We consider 12 crystals that contain arsenic. Their formation energy, density and mean nearest-neighbour distance were calculated with CP2K at the PBE level and are listed below. Of the quantities listed, only the mean atomic mass is obtained from the formula rather than from the calculations. Whether all of these crystals can actually be made is not shown by calculations of this kind, and some of them exist only on paper.

| crystal | structure | formation energy (eV/atom) | density (g/cm³) | mean nearest-neighbour distance (Å) | mean atomic mass (u) |
|---|---|---|---|---|---|
| Al2InAs2N | I-4m2 | −0.31 | 4.661 | 2.2817 | 55.4 |
| GeAs2Te2S2 | Imm2 | 0.04 | 4.667 | 2.4949 | 77.4 |
| TaWMoAsP2 | Cm | −0.50 | 10.584 | 2.5001 | 99.6 |
| GaIn2AsP2 | P3m1 | −0.30 | 4.680 | 2.5080 | 72.7 |
| TaWMoAs2P | Cm | −0.32 | 10.925 | 2.5292 | 106.9 |
| AlGa2In4As7 | C2 | −0.30 | 5.028 | 2.5591 | 82.2 |
| Al2In4As5P | Cm | −0.33 | 4.702 | 2.5610 | 76.6 |
| Hf2As2S | P-3m1 | −0.81 | 7.377 | 2.6308 | 107.8 |
| MgSnAs2 | I-42d | −0.28 | 4.193 | 2.6585 | 73.2 |
| In6SbAs4P | Cm | −0.22 | 5.189 | 2.6647 | 95.1 |
| Cs2AgAsCl6 | Fm-3m | −1.28 | 3.692 | 2.8043 | 66.1 |
| SnAs | rock salt | −0.03 | 6.468 | 2.9183 | 96.8 |

The highest density is found for TaWMoAs2P and the lowest for Cs2AgAsCl6. In general, a higher mean atomic mass goes together with a higher density. An exception is GeAs2Te2S2. Its mean atomic mass of 77.4 u exceeds the 72.7 u of GaIn2AsP2, but its density, 4.667 g/cm³, is lower than that of GaIn2AsP2, 4.680 g/cm³. Although the mean atomic mass is almost equal for TaWMoAs2P (106.9 u) and Hf2As2S (107.8 u), the density differs markedly, at 10.925 g/cm³ against 7.377 g/cm³.